## Computed electron affinity and ionisation energy across sheets that contain tellurium

Set: 11 sheets that contain tellurium. Quantities: electron affinity and ionisation energy. Source: rev-vdW-DF2 calculations in VASP 6.6.1.

```
crystal                               form  electron affinity (eV)  ionisation energy (eV)
VTe2                  parallel, Te over Te                   5.193                     5.2
Sc2Te2Se                      single layer                   5.130                     5.4
FePTe3                        single layer                   4.878                     4.9
BiSb3Te3Se3                   single layer                   4.811                     5.4
Bi2Te3                            2 layers                   4.706                     5.2
Sb4Te5Se                          2 layers                   4.660                     5.0
PbBi2Te4     parallel, Te over a deeper Te                   4.630                     5.2
GeBi2Te4     parallel, Te over a deeper Te                   4.417                     5.0
MnBi2Te4                          2 layers                   4.329                     4.8
GeSnTe2                       single layer                   3.972                     4.7
Ge4TeSe3                      single layer                   3.582                     4.6
```

A higher ionisation energy usually goes with a larger electron affinity in this table. Compare PbBi2Te4 and FePTe3. PbBi2Te4 has the higher ionisation energy, 5.2 eV against 4.9 eV. Its electron affinity, 4.630 eV, is still smaller than the 4.878 eV of FePTe3. Likewise, BiSb3Te3Se3 does not follow the tendency when set against VTe2. Its ionisation energy is 5.4 eV, while VTe2 has 5.2 eV. So BiSb3Te3Se3 has the higher ionisation energy. Its electron affinity of 4.811 eV is still smaller than the 5.193 eV of VTe2.